**Calculated mean nearest-neighbour distance and elastic constant C33 for crystals that contain titanium**

Each row of the table is one of 10 crystals that contain titanium, and the columns give the mean nearest-neighbour distance and elastic constant C33. All values come from calculations with MACE-MPA-0, run in MACE 0.3.16.

```
crystal     structure  mean nearest-neighbour distance (Å)  C33 (GPa)
LiTi4CuAg2       P4mm                               2.7483         75
MgTiCo6C2      P4/mmm                               2.0224        345
TiVCN            P4mm                               2.0652        445
TiTa2NbCo8        R3m                               2.5050        335
ZrTi2NbO8       I-4m2                               1.8618        325
Ti7Al4Cu3        P4mm                               2.7559        161
TiTaCo6        P4/mmm                               2.5503        264
ZrHf2Ti2N5       R-3m                               2.1968        411
Ti2TaC2      P6_3/mmc                               2.1226        254
TiCu2Mo          P4mm                               2.5903        286
```

There is a tendency, with some exceptions, for the elastic constant C33 to be lower in crystals where the mean nearest-neighbour distance is larger. Compare ZrHf2Ti2N5 with ZrTi2NbO8. Although ZrHf2Ti2N5 has the larger mean nearest-neighbour distance (2.1968 Å, against 1.8618 Å for ZrTi2NbO8), its elastic constant C33 of 411 GPa is higher than the 325 GPa of ZrTi2NbO8.